Using PBE in VASP, the formation energy and volume per atom were calculated for 15 crystals of space group Cmcm, and these values make up the table below. It should be said that the mean atomic mass does not come from the calculations but simply from the formula of each crystal.

```
crystal,formation energy (eV/atom),mean atomic mass (u),volume per atom (Å³)
Ho2CoSi3Ge,-0.546,78,18.6
Pr2V9PdRh2,-0.007,75,16.8
PrNiSn3,-0.386,111,24.5
NdAl4Ni,-0.546,52,18.0
CaC2,-0.071,21,13.1
TbMnIn3Hg,-0.143,126,23.3
DyGa4Ni,-0.532,83,17.2
Dy2Ga9FeCo2,-0.442,80,15.9
ErAl8Fe2Au2,-0.353,68,16.1
Ba4BiSb,-0.815,147,45.5
Tm2NiSn4,-0.510,124,23.3
ZrHf2C3,-0.983,81,12.7
SmCd4Ni,-0.211,110,22.1
SmNiSn4,-0.343,114,24.1
Ho2V4Rh,0.166,91,18.1
```

The volume per atom ranges from 12.7 Å³ for ZrHf2C3, which has the smallest volume per atom, up to 45.5 Å³ for Ba4BiSb, which has the largest volume per atom. The volume per atom and the mean atomic mass appear to be linked, since a larger volume per atom generally comes with a higher mean atomic mass in this set. An example that breaks the trend is NdAl4Ni, whose volume per atom of 18.0 Å³ is larger than the 12.7 Å³ of ZrHf2C3, but whose mean atomic mass of 52 u is lower than the 81 u of ZrHf2C3. Likewise, when Ho2CoSi3Ge is compared with DyGa4Ni, the volume per atom is larger for Ho2CoSi3Ge (18.6 Å³ rather than 17.2 Å³), and yet its mean atomic mass is lower (78 u rather than 83 u).